The table lists the calculated maximum shift of a host atom, outward shift of the neighbours and defect formation energy of 8 point defects in crystals that contain scandium. All values were obtained with PET-OMat-S in UPET.

| crystal | crystal structure | defect | max. shift of a host atom (Å) | mean outward shift of neighbours (Å) | defect formation energy (eV) |
|---|---|---|---|---|---|
| Sc2InN3 | P-3m1 | N vacancy (site 2 of 4), cell of 35 atoms | 0.030 | 0.00 | 1.2 |
| ScInN2 | R-3m | In-on-Sc antisite, +1.6% biaxial strain in the (0001) plane, cell of 28 atoms | 0.053 | 0.05 | 4.5 |
| Sc5InN6 | P2/m | In-on-Sc antisite (site 3 of 3), cell of 24 atoms | 0.056 | 0.05 | 4.6 |
| YSc2InN4 | Pmm2 | Sc-on-Y antisite, +2% biaxial strain in the (001) plane, cell of 32 atoms | 0.082 | -0.07 | -0.3 |
| Sc4GaN5 | R-3m | Ga vacancy, cell of 39 atoms | 0.103 | 0.10 | 5.4 |
| ScNi2Si2 | I4/mmm | Si-on-Ni antisite, cell of 25 atoms | 0.123 | 0.12 | 1.2 |
| YScAlN3 | Cm | Y vacancy (site 2 of 2), cell of 23 atoms | 0.185 | 0.08 | 7.8 |
| YScTa2O8 | P2 | Y-on-Ta antisite (site 2 of 2), cell of 24 atoms | 0.281 | 0.20 | 4.2 |

In general, a larger maximum shift of a host atom is accompanied by a larger outward shift of the neighbours. An exception to this trend is the Sc-on-Y antisite in YSc2InN4: its maximum shift of a host atom is larger than that of the In-on-Sc antisite in ScInN2 (0.082 Å vs 0.053 Å), yet its outward shift of the neighbours is smaller (-0.07 Å vs 0.05 Å). Defect energies are reported for neutral defects, with atoms exchanged with the pure elements.